Table of maximum atomic spin moment, maximum shift of a host atom and gap between filled and empty levels for point defects in crystals that contain oxygen

Each of the 15 point defects in crystals that contain oxygen in the table was calculated with LDA in VASP, and the columns give the maximum atomic spin moment, maximum shift of a host atom and gap between filled and empty levels that came out.

| crystal | crystal structure | defect | max. spin moment of an atom (μB) | max. shift of a host atom (Å) | gap between filled and empty levels (eV) |
|---|---|---|---|---|---|
| TaAlSi2O8 | I-4m2 | Si vacancy (site 2 of 2), cell of 23 atoms | 0.8 | 1.304 | 0.469 |
| Al2GaInO6 | Cm | Al vacancy (site 2 of 2), cell of 29 atoms | 0.5 | 0.404 | 0.000 |
| SnO2 | P4_2/mnm | Sn vacancy, +3% biaxial strain in the (001) plane, cell of 23 atoms | 0.5 | 0.133 | 0.000 |
| HfO2 | P4_2/nmc | Hf vacancy, +2.25% biaxial strain in the (001) plane, cell of 23 atoms | 0.5 | 0.218 | 0.000 |
| GeSnO4 | Cmmm | Ge vacancy, cell of 23 atoms | 0.5 | 0.232 | 0.000 |
| Mg2TiGeO6 | R3 | Ti interstitial, cell of 41 atoms | 0.5 | 0.420 | 0.000 |
| MgSiO3 | Pnma | Si vacancy, cell of 39 atoms | 0.4 | 0.297 | 0.000 |
| MgZnO2 | C2/m | Mg vacancy (site 2 of 2), cell of 31 atoms | 0.3 | 0.286 | 0.000 |
| TaSbO5 | Pm | H interstitial, cell of 29 atoms | 0.3 | 0.133 | 0.812 |
| AgTcO4 | I4_1/a | Ag vacancy, cell of 23 atoms | 0.2 | 0.090 | 0.000 |
| Mg3ZnO4 | R-3m | Zn vacancy, cell of 31 atoms | 0.2 | 0.097 | 0.000 |
| Cd2SnO4 | spinel | Cd vacancy, cell of 27 atoms | 0.2 | 0.193 | 0.000 |
| LiAsO3 | R-3 | Li vacancy, cell of 39 atoms | 0.1 | 0.104 | 0.000 |
| ZrTiPb2O6 | P4mm | O vacancy (next to 1 Ti), cell of 29 atoms | 0.0 | 0.179 | 0.000 |
| Sr3Ca2O5 | C2/m | O vacancy (next to 1 Ca and 5 Sr), cell of 29 atoms | 0.0 | 0.095 | 0.000 |

- If you compare two crystals from the table, the one with the larger maximum atomic spin moment usually also has the larger maximum shift of a host atom.
- Compare the Sn vacancy in SnO2 with the Mg vacancy in MgZnO2. Although the Sn vacancy in SnO2 has a larger maximum atomic spin moment (0.5 μB versus 0.3 μB), its maximum shift of a host atom is smaller (0.133 Å versus 0.286 Å).
- We see the same kind of deviation for the Ag vacancy in AgTcO4 relative to the O vacancy in ZrTiPb2O6. Its maximum atomic spin moment is larger (0.2 μB, compared with 0.0 μB for the O vacancy in ZrTiPb2O6), and still its maximum shift of a host atom is smaller, at 0.090 Å as opposed to 0.179 Å.
- The Si vacancy in TaAlSi2O8 has the largest maximum shift of a host atom in the table, at 1.304 Å, and the Ag vacancy in AgTcO4 has the smallest maximum shift of a host atom, at 0.090 Å.